# Calculated maximum shift of a host atom and outward shift of the neighbours of point defects in crystals that contain nitrogen

The table below gives the maximum shift of a host atom and outward shift of the neighbours of 10 point defects in crystals that contain nitrogen. I calculated all values with PET-MAD-S 1.6 in UPET.

```
crystal,crystal structure,defect,max. shift of a host atom (Å),mean outward shift of neighbours (Å)
TaWN2,Pmm2,"Ta vacancy, cell of 31 atoms",0.11,0.073
Hf3NbN4,Pm-3m,"N vacancy (next to 4 Hf and 2 Nb), cell of 31 atoms",0.08,-0.031
YSc2N3,P-3m1,"Y vacancy, cell of 23 atoms",0.12,0.117
Al2GaAs2N,Imm2,"Al-on-Ga antisite, cell of 30 atoms",0.08,-0.075
Hf2Ti2CN3,P4/mmm,"Hf-on-Ti antisite, cell of 32 atoms",0.04,0.028
Lu2YN3,Immm,"N vacancy (site 1 of 2), cell of 29 atoms",0.08,0.064
AlIn7N8,Cm,"N vacancy (site 1 of 6), cell of 31 atoms",0.44,0.008
MoN,P6_3/mmc,"N vacancy, −0.8% biaxial strain in the (0001) plane, cell of 31 atoms",0.07,-0.042
Hf8N5,P-4m2,"N vacancy (site 4 of 4), cell of 25 atoms",0.03,0.028
AlGaPN,Pmm2,"P vacancy, −0.5% biaxial strain in the (001) plane, cell of 31 atoms",0.43,-0.236
```

I find no clear connection between the outward shift of the neighbours and the maximum shift of a host atom of these crystals. The Y vacancy in YSc2N3 has the largest outward shift of the neighbours in the table, at 0.117 Å, while the P vacancy in AlGaPN has the smallest, at -0.236 Å.